Crystals of space group F-43m that contain silver compared by Fermi velocity, density and maximum zone-centre phonon frequency without LO shift

What follows is a table of Fermi velocity, density and maximum zone-centre phonon frequency without LO shift for 10 crystals of space group F-43m that contain silver, all of it calculated with PBEsol in VASP.

```
crystal,mean Fermi velocity (×10⁵ m/s),density (g/cm³),"max. phonon at Γ, no LO shift (cm⁻¹)"
CaLiAlAg,4.61,3.9,313
Li2AgGe,9.50,5.5,377
Li2CdAg,9.26,5.8,351
Li2AgSn,10.22,5.9,342
Cd2AgSn,10.50,8.7,97
AlCuAgPd,10.80,9.0,258
CuAgPdGe,7.26,10.0,173
Ag2HgSn,10.00,11.0,100
CuAgPdBi,7.91,11.6,131
AlAgPtRu,3.35,12.3,257
```

The densities range from 3.9 g/cm³ for CaLiAlAg up to 12.3 g/cm³ for AlAgPtRu. The maximum zone-centre phonon frequency without LO shift and the density largely move against each other: the higher the one, the lower the other, as a rule. The tendency does not hold for AlAgPtRu compared with Cd2AgSn. Although the maximum zone-centre phonon frequency without LO shift of AlAgPtRu is higher (257 cm⁻¹ against 97 cm⁻¹), its density, 12.3 g/cm³, is higher than the 8.7 g/cm³ of Cd2AgSn. I found another exception in Li2CdAg and CaLiAlAg. Although Li2CdAg has the higher maximum zone-centre phonon frequency without LO shift of the two, 351 cm⁻¹ versus 313 cm⁻¹, its density is higher: 5.8 g/cm³ against 3.9 g/cm³ for CaLiAlAg. If I separate the 4 crystals that contain lithium from the others, their mean density comes to 5.3 g/cm³, compared with 10.4 g/cm³.